Calculations with CHGNet 0.3.0, performed in the chgnet package, provide the surface energy and mean nearest-neighbour distance of the 13 films that contain hafnium tabulated below.

```
crystal           crystal structure    film  surface energy (J/m²)  mean nearest-neighbour distance (Å)
Hf2Pd(100)                   I4/mmm   4.9 Å                  1.601                               2.7855
Hf2VRh(110)                  P4/mmm   4.5 Å                  1.264                               2.7301
HfSi(001)                      Pnma   5.2 Å                  1.416                               2.5411
Hf2S3O(001)                    P2_1  19.7 Å                  0.561                               2.2633
HfN(10-10)                NiAs type   8.1 Å                  1.030                               2.2155
HfTaN2(11-20)                 P-6m2   7.5 Å                  1.094                               2.1423
ZrHfN2(10-10)                  R-3m   4.6 Å                  1.378                               2.1079
HfSnO4(100)                    Cmmm  10.2 Å                  0.879                               2.0366
ZrHfO4(100)                    Cmmm  13.7 Å                  0.821                               2.0297
HfO2(100)                  I4_1/amd   4.0 Å                  0.801                               1.9891
HfTiO4(010)                      Pc  15.0 Å                  1.084                               1.9077
HfAl2PbO6(11-20)              P-3m1   3.5 Å                  0.257                               1.9011
HfSiO4(001)                  I4_1/a   5.3 Å                  0.661                               1.7367
```

The crystals Hf2Pd(100) and HfSiO4(001) mark the two ends of the range in mean nearest-neighbour distance, with 2.7855 Å and 1.7367 Å, respectively. Ordering the crystals by mean nearest-neighbour distance shows that the surface energy mostly follows. Those with a larger mean nearest-neighbour distance usually have a higher surface energy. The trend does not hold for all pairs. The mean nearest-neighbour distance of Hf2S3O(001) is larger than that of HfTiO4(010) (2.2633 Å against 1.9077 Å), but its surface energy is lower (0.561 J/m² against 1.084 J/m²). With a mean nearest-neighbour distance of 1.9077 Å, HfTiO4(010) is nearly matched by HfAl2PbO6(11-20) (1.9011 Å) in this respect, yet the surface energy differs markedly, being 1.084 J/m² for HfTiO4(010) and 0.257 J/m² for HfAl2PbO6(11-20).